For this exercise we took 11 crystals that contain oxygen and calculated their refractive index at 589 nm, extinction coefficient at 193 nm and onset of strong absorption with r2SCAN (shifted to the G0W0@HSE06 gap), using VASP 6.6.1. The results are in the table.

| crystal | refractive index at 589 nm | extinction coefficient at 193 nm | onset of absorption above 10 per μm (eV) |
|---|---|---|---|
| ZrGe2SnO6 (P4/mmm) | 2.75 | 1.8 | 3.448 |
| Ti2SnPbO6 (I4mm) | 2.39 | 1.0 | 3.935 |
| ZrSnPb2O6 (P4/mmm) | 2.39 | 1.3 | 4.527 |
| TiSnO3 (P4mm) | 2.37 | 1.0 | 4.159 |
| TaAlPb2O6 (P4/mmm) | 2.36 | 1.6 | 4.949 |
| LaSO (Cmce) | 2.23 | 0.9 | 5.156 |
| Ba2TaBiO6 (C2/m) | 2.22 | 1.3 | 4.514 |
| Ba2BiSbO6 (R-3) | 2.13 | 1.1 | 4.533 |
| Sr2ZrSnO6 (P4/mmm) | 1.89 | 0.1 | 6.651 |
| GeCO4 (I-4) | 1.60 | 0.0 | 9.425 |
| GeSnO4 (I-4) | 1.55 | 0.0 | 6.692 |

Looking down the refractive index at 589 nm column, we found the largest value for ZrGe2SnO6 (2.75) and the smallest for GeSnO4 (1.55). Next we compared the onset of strong absorption with the refractive index at 589 nm. Crystals with a higher onset of strong absorption mostly had a lower refractive index at 589 nm, though not in every case. Not all crystals followed this. Compared with Ba2TaBiO6, TaAlPb2O6 had a higher onset of strong absorption, 4.949 eV against 4.514 eV, and still a higher refractive index at 589 nm, 2.36 against 2.22. A second case that broke the pattern involved LaSO and Ba2BiSbO6. For LaSO we obtained an onset of strong absorption of 5.156 eV and a refractive index at 589 nm of 2.23, and for Ba2BiSbO6 an onset of strong absorption of 4.533 eV and a refractive index at 589 nm of 2.13. So LaSO had the higher onset of strong absorption, but its refractive index at 589 nm was higher.